### Surface energy and mean nearest-neighbour distance of films that contain arsenic

The table below lists the surface energy and mean nearest-neighbour distance of 7 films that contain arsenic, all calculated with PET-OMat-S in UPET.

| crystal | crystal structure | film | surface energy (J/m²) | mean nearest-neighbour distance (Å) |
|---|---|---|---|---|
| LiMnAsO4(100) | I-4 | 12.4 Å | 0.567 | 1.80 |
| Ga2AsP(110) | I-42d | 9.8 Å | 0.635 | 2.40 |
| LiZnFe2As2(110) | Pmma | 5.8 Å | 1.006 | 2.42 |
| Al2In3AsP4(11-20) | R3m | 6.1 Å | 0.634 | 2.45 |
| AlIn2As3(010) | Imm2 | 12.6 Å | 0.473 | 2.55 |
| In3As2P(010) | Imm2 | 6.4 Å | 0.489 | 2.62 |
| BaCd2As2(10-11) | P-3m1 | 10.6 Å | 0.298 | 2.84 |

- Of all the crystals here, LiZnFe2As2(110) has the highest surface energy (1.006 J/m²), while BaCd2As2(10-11) has the lowest (0.298 J/m²).
- Crystals with a larger mean nearest-neighbour distance tend to have a lower surface energy.
- Contrary to this tendency, LiZnFe2As2(110) has a larger mean nearest-neighbour distance than LiMnAsO4(100) (2.42 Å against 1.80 Å), while its surface energy is higher (1.006 J/m² against 0.567 J/m²).
- With mean nearest-neighbour distances of 2.40 Å and 2.42 Å, Ga2AsP(110) and LiZnFe2As2(110) are practically alike in this respect, but their surface energies of 0.635 J/m² and 1.006 J/m² are clearly apart.